Calculated lattice parameter b and maximum zone-centre phonon frequency without LO shift for crystals of space group C222 that contain nickel

In this exercise we look at 9 crystals of space group C222 that contain nickel. For each one, the lattice parameter b and maximum zone-centre phonon frequency without LO shift were calculated with SevenNet-l3i5, using SevenNet 0.13.0.

| crystal | b (Å) | max. phonon at Γ, no LO shift (cm⁻¹) |
|---|---|---|
| In8CdNi | 11.3675 | 153.9 |
| CoNiSn8 | 11.6525 | 150.6 |
| Ti3Al4Ni2 | 8.3793 | 344.5 |
| Hf2CoNi3Si4 | 9.7026 | 495.9 |
| Al4Ni2Mo3 | 7.9505 | 324.1 |
| NiAuSn8 | 11.7740 | 129.9 |
| NiPdSn8 | 11.7202 | 128.7 |
| NiCuSn8 | 11.8211 | 134.4 |
| Ta3Al4Ni2 | 8.3337 | 326.8 |

If we sort by lattice parameter b, NiCuSn8 comes out on top with 11.8211 Å and Al4Ni2Mo3 ends up last with 7.9505 Å. In most rows, the lattice parameter b is smaller when the maximum zone-centre phonon frequency without LO shift is higher. This is a tendency rather than a strict rule. Compare Hf2CoNi3Si4 and Al4Ni2Mo3. Hf2CoNi3Si4 has the higher maximum zone-centre phonon frequency without LO shift, 495.9 cm⁻¹ against 324.1 cm⁻¹. But its lattice parameter b, 9.7026 Å, is larger than the 7.9505 Å of Al4Ni2Mo3. If we pick out the 3 crystals that contain aluminium, their mean lattice parameter b is 8.2212 Å, compared with 11.3396 Å for the remaining ones.